The 15 crystals that contain manganese in the following table were each treated with r2SCAN+SOC in VASP, and the table shows the calculated net spin moment per atom and maximum atomic orbital moment. The geometries come from an earlier relaxation with r2SCAN.

| crystal | net moment per atom (μB) | max. orbital moment of an atom (μB) |
|---|---|---|
| MnCo (CsCl type) | 2.0 | 0.022 |
| MnCoAuGe (F-43m) | 1.5 | 0.052 |
| MnCo2Pb (Heusler) | 1.4 | 0.041 |
| MnCoIrGe (F-43m) | 1.3 | 0.045 |
| CaMnO2 (P4/mmm) | 1.2 | 0.000 |
| MnAlSbS (R3m) | 1.2 | 0.002 |
| MnIn2 (P4/mmm) | 1.1 | 0.012 |
| ScMnS2 (P4/mmm) | 1.1 | 0.008 |
| MnAlCo2 (Heusler) | 1.0 | 0.011 |
| MnB2 (P6/mmm) | 1.0 | 0.005 |
| MnAlCu2 (Heusler) | 1.0 | 0.004 |
| MnGa2 (P4/mmm) | 0.7 | 0.002 |
| MnAl2 (P4/mmm) | 0.6 | 0.005 |
| MnAlRu2 (Heusler) | 0.5 | 0.026 |
| MnIr (P4/mmm) | 0.0 | 0.093 |

The net spin moment per atom and the maximum atomic orbital moment do not appear to be related in any clear way for these crystals.